The calculations used r2SCAN+rVV10 as implemented in the unnamed code. They were carried out for 9 crystals that contain tellurium. The table gives the resulting volume per atom, density and maximum zone-centre phonon frequency without LO shift. Mean atomic masses come from the formulas alone. No calculation was needed for them.

| crystal | structure | volume per atom (Å³) | mean atomic mass (u) | density (g/cm³) | max. phonon at Γ, no LO shift (cm⁻¹) |
|---|---|---|---|---|---|
| W2TeSe3 | P3m1 | 21.8 | 122 | 9.29 | 303.20 |
| W3Te5O | Cm | 24.3 | 134 | 9.17 | 502.34 |
| PbAs2Te2O2 | R-3m | 21.1 | 92 | 7.24 | 346.62 |
| GeSb4Te7 | P-3m1 | 31.7 | 121 | 6.35 | 174.65 |
| SnSb2Te4 | R-3m | 32.6 | 125 | 6.35 | 168.41 |
| Sn3TeSe5 | R3 | 27.5 | 98 | 5.90 | 240.55 |
| Sc2Ge2Te5 | P-3m1 | 28.5 | 97 | 5.65 | 246.24 |
| GaInTe2 | P6_3mc | 33.1 | 110 | 5.52 | 248.49 |
| Rb2NiTe2 | Immm | 33.1 | 97 | 4.87 | 239.65 |

- No crystal in the table exceeds the maximum zone-centre phonon frequency without LO shift of W3Te5O, which is 502.34 cm⁻¹. None falls below that of SnSb2Te4, which is 168.41 cm⁻¹.
- The table shows a tendency. A higher maximum zone-centre phonon frequency without LO shift usually comes with a smaller volume per atom.
- GaInTe2 and GeSb4Te7 go against this tendency. GaInTe2 has the higher maximum zone-centre phonon frequency without LO shift, 248.49 cm⁻¹ against 174.65 cm⁻¹. Yet its volume per atom is larger, 33.1 Å³ against 31.7 Å³.
- Sn3TeSe5 and Rb2NiTe2 have nearly the same maximum zone-centre phonon frequency without LO shift, 240.55 cm⁻¹ and 239.65 cm⁻¹. Their volumes per atom differ clearly, 27.5 Å³ against 33.1 Å³.